The table below lists volume per atom and formation energy for 18 crystals that contain lead, calculated with PBEsol in VASP.

<table>
<tr><th>crystal</th><th>structure</th><th>volume per atom (Å³)</th><th>formation energy (eV/atom)</th></tr>
<tr><td>Si5Ge4PbC2</td><td>Cm</td><td>18.5</td><td>0.338</td></tr>
<tr><td>CdSnPbH2</td><td>P3m1</td><td>18.6</td><td>0.259</td></tr>
<tr><td>Mg2ZrPbO6</td><td>Fm-3m</td><td>13.9</td><td>-1.761</td></tr>
<tr><td>CaTi2PbO6</td><td>I-42m</td><td>11.6</td><td>-2.823</td></tr>
<tr><td>CdSnPbSe3</td><td>Cm</td><td>25.7</td><td>-0.469</td></tr>
<tr><td>Li2PbAsP</td><td>P4mm</td><td>20.9</td><td>-0.091</td></tr>
<tr><td>InRePb2O6</td><td>Fm-3m</td><td>13.5</td><td>-1.327</td></tr>
<tr><td>PtPbF6</td><td>R-3m</td><td>13.5</td><td>-1.770</td></tr>
<tr><td>ZnHgPbS3</td><td>P3m1</td><td>25.6</td><td>-0.371</td></tr>
<tr><td>CaPbSe2</td><td>R-3m</td><td>27.1</td><td>-1.267</td></tr>
<tr><td>CaZrNbPbO6</td><td>F-43m</td><td>13.4</td><td>-2.667</td></tr>
<tr><td>Au4Pb2SbAs2P</td><td>Cm</td><td>24.6</td><td>0.060</td></tr>
<tr><td>Nb2SnPb3O9</td><td>P4/mmm</td><td>13.3</td><td>-1.882</td></tr>
<tr><td>Pb4TeSe2S</td><td>Pmm2</td><td>29.1</td><td>-0.468</td></tr>
<tr><td>GePb</td><td>P-3m1</td><td>31.5</td><td>0.282</td></tr>
<tr><td>NbRuPb2O6</td><td>I4/m</td><td>12.6</td><td>-1.684</td></tr>
<tr><td>ScTaPb2S6</td><td>Fm-3m</td><td>22.6</td><td>-0.809</td></tr>
<tr><td>Ge3PbSe8</td><td>Cmmm</td><td>24.9</td><td>0.087</td></tr>
</table>

The formation energy ranges from -2.823 eV/atom for CaTi2PbO6 to 0.338 eV/atom for Si5Ge4PbC2. In general, the volume per atom is larger where the formation energy is higher. Si5Ge4PbC2 and CaPbSe2 do not follow the tendency. The formation energy is 0.338 eV/atom for Si5Ge4PbC2 and -1.267 eV/atom for CaPbSe2, so higher for Si5Ge4PbC2, while the volume per atom of Si5Ge4PbC2 (18.5 Å³) is smaller than that of CaPbSe2 (27.1 Å³). Likewise, CdSnPbH2 has the higher formation energy when compared with CdSnPbSe3, with 0.259 eV/atom against -0.469 eV/atom. Its volume per atom is nevertheless smaller: 18.6 Å³ for CdSnPbH2 and 25.7 Å³ for CdSnPbSe3. The 6 crystals that contain oxygen have a mean formation energy of -2.024 eV/atom. The others have a mean of -0.352 eV/atom.